We calculate the Poisson's ratio, density and bulk modulus of 10 crystals of four elements with SevenNet-0, running SevenNet, and collect the results in this table.

\begin{tabular}{lrrrr}
\hline
crystal & structure & Poisson's ratio & density (g/cm³) & bulk modulus (GPa) \\
\hline
YScInN3 & I4mm & 0.272 & 6.1 & 163.3 \\
Li2Ga2SeS3 & C2 & 0.287 & 3.2 & 36.3 \\
Ti4SN4O & Cm & 0.301 & 2.9 & 42.3 \\
GdCN2F & Cmcm & 0.308 & 5.7 & 86.5 \\
ZrTaSi2Ge2 & C2 & 0.338 & 8.0 & 141.8 \\
Fe6SiGeB & P-6 & 0.339 & 7.6 & 170.2 \\
HfTiNb2Si8 & Cm & 0.359 & 5.7 & 143.8 \\
InCu2BTe4 & I-4 & 0.385 & 6.0 & 51.8 \\
Ti2Pd2SiGe & Pmn2\_1 & 0.399 & 7.4 & 148.7 \\
LiHgPO4 & Pnma & 0.405 & 5.7 & 65.5 \\
\hline
\end{tabular}

The table's highest bulk modulus belongs to Fe6SiGeB (170.2 GPa), its lowest to Li2Ga2SeS3 (36.3 GPa). A higher density generally goes with a higher bulk modulus in this table.

The tendency does not hold for ZrTaSi2Ge2 and YScInN3. Although ZrTaSi2Ge2 has a higher density (8.0 g/cm³, against 6.1 g/cm³ for YScInN3), its bulk modulus of 141.8 GPa is lower than the 163.3 GPa of YScInN3. With densities of 6.1 g/cm³ and 6.0 g/cm³, YScInN3 and InCu2BTe4 are almost alike in this respect. Their bulk moduli, 163.3 GPa and 51.8 GPa, are not.